Table of distance to the site's neighbours and change in volume per atom for zinc-doped crystals

Data: distance to the site's neighbours and change in volume per atom of 14 zinc-doped crystals, each value calculated in the unnamed code with PBEsol.

| crystal | crystal structure | defect | mean distance to neighbours (Å) | change in volume (%) |
|---|---|---|---|---|
| AlGa | Pm | Zn-doped, cell of 32 atoms | 2.857 | -0.23 |
| YGa3Pt | I-4m2 | Zn-doped, cell of 25 atoms | 2.480 | -0.11 |
| Pt2Ge | P31m | Zn-doped, cell of 54 atoms | 2.589 | -0.11 |
| AlCu2BS4 | I-4 | Zn-doped, cell of 32 atoms | 2.288 | 0.14 |
| Si | Cmcm | Zn-doped, cell of 60 atoms | 2.395 | -0.05 |
| Ru | fcc | Zn-doped, cell of 27 atoms | 2.709 | 0.12 |
| AlGa7Pt4 | P-43m | Zn-doped, cell of 48 atoms | 2.613 | -0.03 |
| Ag | P6_3/mmc | Zn-doped, cell of 36 atoms | 2.839 | -0.45 |
| GaTe | rock salt | Zn-doped, cell of 54 atoms | 2.859 | -0.39 |
| NiCu | P4/mmm | Zn-doped, cell of 32 atoms | 2.493 | 0.42 |
| TiNbAl2Ru4 | R-3m | Zn-doped, cell of 32 atoms | 2.648 | -0.04 |
| GaAgTe2 | I-42d | Zn-doped, cell of 32 atoms | 2.617 | -0.55 |
| Fe2O3 | R-3c | Zn-doped, cell of 40 atoms | 2.039 | 1.22 |
| GaCuSe2 | I-42d | Zn-doped, cell of 40 atoms | 2.452 | 1.52 |

Highest value of change in volume per atom: Zn-doped GaCuSe2, 1.52 %. Lowest value: Zn-doped GaAgTe2, -0.55 %. Crystals with a larger distance to the site's neighbours mostly have a smaller change in volume per atom. Compare Zn-doped Ru with Zn-doped YGa3Pt: the distance to the site's neighbours is 2.709 Å and 2.480 Å, so Zn-doped Ru has the larger distance to the site's neighbours. The change in volume per atom of Zn-doped Ru (0.12 %) is nevertheless larger than that of Zn-doped YGa3Pt (-0.11 %). The same deviation also occurs for Zn-doped AlGa and Zn-doped GaAgTe2. With 2.857 Å, Zn-doped AlGa has the larger distance to the site's neighbours of the two (Zn-doped GaAgTe2: 2.617 Å), yet its change in volume per atom of -0.23 % is larger than the -0.55 % of Zn-doped GaAgTe2.